# Computed values of change in volume per atom and distance to the site's neighbours for point defects in crystals that contain tellurium

Listed here are the change in volume per atom and distance to the site's neighbours of 15 point defects in crystals that contain tellurium, each value calculated with PBEsol in VASP.

```
crystal      crystal structure                                                               defect  change in volume (%)  mean distance to neighbours (Å)
Ca4Te3Se                 Pm-3m                                            S-doped, cell of 32 atoms                  -0.5                           3.0314
Cd3TeSe2                  P3m1                                                             8.33% Sb                   0.9                           2.7399
Ni3TeO6                     R3                                           Al-doped, cell of 40 atoms                   0.1                           1.9486
SnPbTeS                    R3m                                           Bi-doped, cell of 28 atoms                   0.4                           3.0090
Zn3CdTe2Se2                 Pm                                           Ga-doped, cell of 32 atoms                   1.1                           2.6614
NaLiGeTeO6                  R3                                            V-doped, cell of 40 atoms                  -0.6                           1.9280
Rh3Te2                    Cmcm                                                             12.5% Br                  -0.3                           2.6622
AlCuTe2                   P3m1                                                             12.5% Cl                   0.1                           2.9002
GaIn2Te2Se                P3m1                                           Ge-doped, cell of 24 atoms                   0.1                           2.8948
NiTe2                CdI2 type                                           Pb-doped, cell of 27 atoms                   6.2                           2.9205
MgTe                    I4/mmm  Ga-doped, +1.5% biaxial strain in the (001) plane, cell of 32 atoms                  -0.1                           2.9530
HgTe               zinc blende                                           Zn-doped, cell of 32 atoms                  -1.3                           2.6556
InTe                    I4/mcm                                           Ga-doped, cell of 32 atoms                  -0.8                           3.4675
Cd5Te4S                    R3m                                           In-doped, cell of 30 atoms                   1.3                           2.7612
Cd2HgTe3                  P3m1                                            P-doped, cell of 24 atoms                  -3.0                           2.4917
```

No crystal here has a change in volume per atom above that of Pb-doped NiTe2 (6.2 %) or below that of P-doped Cd2HgTe3 (-3.0 %). In these data the change in volume per atom shows no clear dependence on the distance to the site's neighbours. I would point to Pb-doped NiTe2 and Ga-doped MgTe, whose distance to the site's neighbours is 2.9205 Å and 2.9530 Å, nearly the same, while the change in volume per atom is 6.2 % for Pb-doped NiTe2 and -0.1 % for Ga-doped MgTe.